This entry collects the elastic constant C44, bulk modulus and maximum zone-centre phonon frequency without LO shift of 9 crystals of space group R-3m. The values are results of PET-OMAD-S calculations performed with UPET.

```
crystal	C44 (GPa)	bulk modulus (GPa)	max. phonon at Γ, no LO shift (cm⁻¹)
K4BeP2	2.37	17.94	860
CuRhO2	20.47	178.34	695
Hf4VC5	195.01	243.59	690
YHfN2	171.00	201.61	558
Al4AuPd	32.83	108.02	282
Y4Se3	47.91	70.38	219
TaW3	97.87	264.25	208
RbInSe2	19.90	38.85	184
ZnSnTe2	23.57	49.57	141
```

A tendency is apparent: the elastic constant C44 is mostly higher in those crystals where the bulk modulus is higher. Compare CuRhO2 and Y4Se3: the bulk modulus is higher for CuRhO2 (178.34 GPa against 70.38 GPa), whereas the elastic constant C44 of CuRhO2 is lower (20.47 GPa against 47.91 GPa). This does not follow the tendency. The highest bulk modulus in the table belongs to TaW3 (264.25 GPa). The lowest is that of K4BeP2 (17.94 GPa).